Crystals of space group P-4m2 compared by mean nearest-neighbour distance and density

The table below lists the mean nearest-neighbour distance and density of 14 crystals of space group P-4m2, as calculated with SevenNet-l3i5 in SevenNet. Of the quantities listed, only the mean atomic mass is independent of the calculations, since it is fixed by the formula.

| crystal | mean nearest-neighbour distance (Å) | density (g/cm³) | mean atomic mass (u) |
|---|---|---|---|
| GaAlP2 | 2.38 | 3.16 | 39.66 |
| Li4Ti2SiGeO10 | 1.79 | 3.27 | 21.34 |
| MgMnSe2 | 2.57 | 3.71 | 59.30 |
| RbTiCuN2 | 2.23 | 4.24 | 44.98 |
| GaAlAs2 | 2.49 | 4.30 | 61.64 |
| MgZnTe2 | 2.73 | 4.46 | 86.22 |
| GaAlSb2 | 2.68 | 4.72 | 85.06 |
| Ba3Sr3GaBiO2 | 2.88 | 5.22 | 98.56 |
| In3AgP2Te2 | 2.68 | 5.23 | 96.18 |
| In3AgAs2Se2 | 2.67 | 5.38 | 95.01 |
| La2MnFeSi2 | 2.59 | 6.21 | 74.13 |
| HgZnTe2 | 2.74 | 6.55 | 130.29 |
| TaVO4 | 2.01 | 8.03 | 49.31 |
| Mn4Ru2SiGe | 2.52 | 8.66 | 65.33 |

Within this set, the largest mean nearest-neighbour distance belongs to Ba3Sr3GaBiO2 (2.88 Å), while the smallest mean nearest-neighbour distance is found for Li4Ti2SiGeO10 (1.79 Å). A larger mean nearest-neighbour distance is, for the most part, accompanied by a higher mean atomic mass. GaAlP2 departs from this trend. Its mean nearest-neighbour distance is larger than that of TaVO4 (2.38 Å against 2.01 Å), yet its mean atomic mass is lower (39.66 u against 49.31 u). For MgZnTe2 and HgZnTe2 the mean nearest-neighbour distance is practically the same (2.73 Å and 2.74 Å), whereas the mean atomic mass is not (86.22 u and 130.29 u).